# Calculated effective electron mass and band gap of crystals that contain indium

We ran rSCAN calculations in GPAW 26.7.0 for 7 crystals that contain indium. The table gives the resulting effective electron mass and band gap for each of them. The crystal structures were relaxed beforehand with r2SCAN+D3(BJ).

| crystal | structure | electron mass (mₑ) | band gap (eV) |
|---|---|---|---|
| GaInSeS | R3m | 0.154 | 1.3 |
| AlInTe2 | P-6m2 | 0.358 | 1.0 |
| AlGaIn2Te4 | P3m1 | 0.294 | 0.8 |
| In8Te3Se3S2 | Pm | 0.116 | 0.7 |
| GaInTe2 | P-6m2 | 0.269 | 0.6 |
| In2TeSe | P6_3mc | 0.098 | 0.5 |
| In2TeSe | R3m | 0.101 | 0.5 |

As a rule, though not without exceptions, a crystal with a larger effective electron mass in this table also has a larger band gap. Compare AlGaIn2Te4 with GaInSeS: the effective electron mass is larger for AlGaIn2Te4 (0.294 mₑ against 0.154 mₑ), while the band gap is smaller (0.8 eV against 1.3 eV). Of all the crystals, 4 contain selenium. Their mean effective electron mass is 0.117 mₑ, against 0.307 mₑ for the remaining ones.